## Mean nearest-neighbour distance, maximum zone-centre phonon frequency without LO shift and Young's modulus for a set of crystals that contain arsenic

Listed here are 14 crystals that contain arsenic together with their mean nearest-neighbour distance, maximum zone-centre phonon frequency without LO shift and Young's modulus, each calculated with PET-OMAD-S in UPET.

| crystal | structure | mean nearest-neighbour distance (Å) | max. phonon at Γ, no LO shift (cm⁻¹) | Young's modulus (GPa) |
|---|---|---|---|---|
| HgSnAsN | P3m1 | 2.262 | 541.0 | 70.56 |
| Al3Ga2As2P3 | Cm | 2.378 | 426.4 | 102.95 |
| Al6SbAsP4 | C222 | 2.410 | 417.9 | 95.54 |
| ZnSnAsP | R3m | 2.449 | 315.8 | 73.10 |
| Al2Ga2InAs5 | I-4m2 | 2.478 | 369.0 | 83.51 |
| Ga3InAs4 | P-4m2 | 2.482 | 256.4 | 81.14 |
| Al2InAs3 | P3m1 | 2.483 | 357.3 | 78.79 |
| Ti2AlPt2As | Pmn2_1 | 2.520 | 420.6 | 166.43 |
| In6AsP5 | Cm | 2.551 | 328.9 | 79.31 |
| Al5Sb4As | R3m | 2.600 | 346.2 | 74.90 |
| NbAs | NiAs type | 2.614 | 252.4 | 222.32 |
| AlIn4Sb2As3 | R3m | 2.621 | 343.5 | 60.34 |
| Sc2ZrAs2Se2 | Pmmm | 2.667 | 273.4 | 112.18 |
| CdSnBiAs | R3m | 2.687 | 211.2 | 32.42 |

Crystals with a larger mean nearest-neighbour distance tend to have a lower maximum zone-centre phonon frequency without LO shift. Comparing Ti2AlPt2As with ZnSnAsP gives a counterexample. The mean nearest-neighbour distance is larger for Ti2AlPt2As (2.520 Å against 2.449 Å), while the maximum zone-centre phonon frequency without LO shift is higher (420.6 cm⁻¹ against 315.8 cm⁻¹). Of the crystals in the table, CdSnBiAs has the largest mean nearest-neighbour distance (2.687 Å) and HgSnAsN the smallest (2.262 Å).